The table below lists the density of states near the Fermi level and work function of 9 films that contain yttrium, all calculated with r2SCAN in the unnamed plane-wave code. The geometries entering these calculations come from an earlier relaxation with PBEsol.

```
crystal          crystal structure   film  DOS within 0.2 eV of the Fermi level (states/eV per atom)  work function (eV)
LaYAl6(11-20)                P-6m2  6.4 Å                                                        0.7                3.57
Y2Al3SiSn(010)                  Cm  4.1 Å                                                        0.5                4.23
GdY5(010)                     Amm2  3.6 Å                                                        1.2                2.76
YMnAl(100)                  P4/nmm  8.4 Å                                                        0.8                3.65
Y2Sc2Si3(11-20)              P-6m2  9.4 Å                                                        0.7                3.75
YGa3Pt(100)                  I-4m2  8.1 Å                                                        0.4                4.19
YNi(001)                      Pnma  8.1 Å                                                        0.7                3.12
YRu2Si2(100)                I4/mmm  8.3 Å                                                        0.6                4.45
Y2Mn2AlSb(010)                Amm2  7.9 Å                                                        0.7                3.36
```

As a rule, though not always, a crystal with a higher density of states near the Fermi level has a smaller work function. YMnAl(100) and YNi(001) go against this trend. YMnAl(100) has the higher density of states near the Fermi level of the two (0.8 states/eV per atom against 0.7 states/eV per atom), yet its work function, 3.65 eV, is larger than that of YNi(001), 3.12 eV. The density of states near the Fermi level ranges from 0.4 states/eV per atom for YGa3Pt(100) to 1.2 states/eV per atom for GdY5(010).